### The band gap, elastic constant C11, elastic constant C12 and lattice parameter a of crystals with the zinc-blende structure from calculation

We calculated the band gap, elastic constant C11, elastic constant C12 and lattice parameter a of 9 crystals with the zinc-blende structure with RPBE in SIESTA. The table collects the results. RPBE usually gives band gaps smaller than those measured.

\begin{tabular}{lrrrr}
\hline
crystal & band gap (eV) & C11 (GPa) & C12 (GPa) & a (Å) \\
\hline
CdTe & 0.6 & 37.05 & 24.0 & 6.755 \\
HgTe & 0.0 & 48.75 & 33.9 & 6.649 \\
HgSe & 0.0 & 53.45 & 42.3 & 6.275 \\
ZnTe & 1.3 & 63.04 & 33.6 & 6.252 \\
ZnSe & 1.4 & 80.94 & 49.1 & 5.810 \\
GaAs & 0.0 & 98.75 & 41.4 & 5.860 \\
TaGe & 0.0 & 101.94 & 88.9 & 5.898 \\
ZrC & 0.5 & 179.00 & 134.2 & 5.118 \\
SnC & 0.7 & 180.45 & 73.3 & 5.155 \\
\hline
\end{tabular}

The crystals with a larger lattice parameter a mostly have a lower elastic constant C11. Compared with ZnSe, TaGe has the larger lattice parameter a (5.898 Å against 5.810 Å), yet its elastic constant C11 is higher, at 101.94 GPa against 80.94 GPa.

Crystals that contain tellurium (3 in the table) average 6.552 Å in lattice parameter a, the others 5.686 Å. The lattice parameter a does not follow one direction along ZnTe 6.252 Å, CdTe 6.755 Å, HgTe 6.649 Å, in which one element moves down its group. The lattice parameter a is largest for CdTe (6.755 Å) and smallest for ZrC (5.118 Å).